**Calculated density of states near the Fermi level and Fermi velocity of crystals that contain indium**

The following table reports calculated density of states near the Fermi level and Fermi velocity for 11 crystals that contain indium. The calculations were made with r2SCAN, and the unnamed code was used throughout. Before these calculations, the structures were relaxed with a different method, PBEsol. The values of mean atomic mass are taken from the formula of each crystal and were not calculated.

```
crystal	mean atomic mass (u)	DOS within 0.2 eV of the Fermi level (states/eV per atom)	mean Fermi velocity (×10⁵ m/s)
InSn (CsCl type)	117	0.487	14.0
InGe (CsCl type)	94	0.478	12.9
InAgAu (half-Heusler)	140	0.374	11.7
InCuAu (half-Heusler)	125	0.378	11.4
SrIn2Ag (P4/mmm)	106	0.333	7.6
LiIn2Ru (Heusler)	84	0.472	6.8
In2CoCu (P4/mmm)	88	0.343	6.5
In2CoNi (P4/mmm)	87	0.424	6.1
GaInAsN (Pmm2)	68	0.207	4.9
InCo2Cu (Cm)	74	0.636	3.8
InCuO2 (R3m)	53	0.352	1.9
```

A tendency is apparent: the mean atomic mass is mostly higher in those crystals where the Fermi velocity is higher. The tendency does not hold for InSn and InAgAu. With a Fermi velocity of 14.0 ×10⁵ m/s, InSn lies above InAgAu at 11.7 ×10⁵ m/s, yet the mean atomic mass of InSn is lower, with 117 u against 140 u. The 3 crystals that contain cobalt have a mean Fermi velocity of 5.5 ×10⁵ m/s, while the remaining crystals have a mean of 8.9 ×10⁵ m/s.